The table below lists the gap between filled and empty levels, change in volume per atom and distance to the site's neighbours of 6 oxygen-doped crystals that contain carbon, calculated with PBEsol in the unnamed plane-wave code.

| crystal | crystal structure | defect | gap between filled and empty levels (eV) | change in volume (%) | mean distance to neighbours (Å) |
|---|---|---|---|---|---|
| NiCN2 | Cmcm | O-doped, cell of 32 atoms | 0.00 | 0.86 | 1.21 |
| MnCN2 | R-3m | O-doped, cell of 32 atoms | 0.00 | -0.24 | 1.22 |
| KCSN | Pbcm | O-doped, cell of 32 atoms | 0.97 | -0.09 | 1.23 |
| BC2N | P222_1 | O-doped, −0.8% biaxial strain in the (010) plane, cell of 32 atoms | 0.00 | 0.93 | 1.71 |
| B3PC6N2 | P1 | O-doped, cell of 48 atoms | 0.17 | 0.98 | 1.74 |
| SiC | zinc blende | O-doped, cell of 54 atoms | 0.28 | -0.17 | 2.01 |

The change in volume per atom is largest for O-doped B3PC6N2 and smallest for O-doped MnCN2, at 0.98 % and -0.24 % respectively. Within this set, the distance to the site's neighbours does not follow the change in volume per atom in any clear way.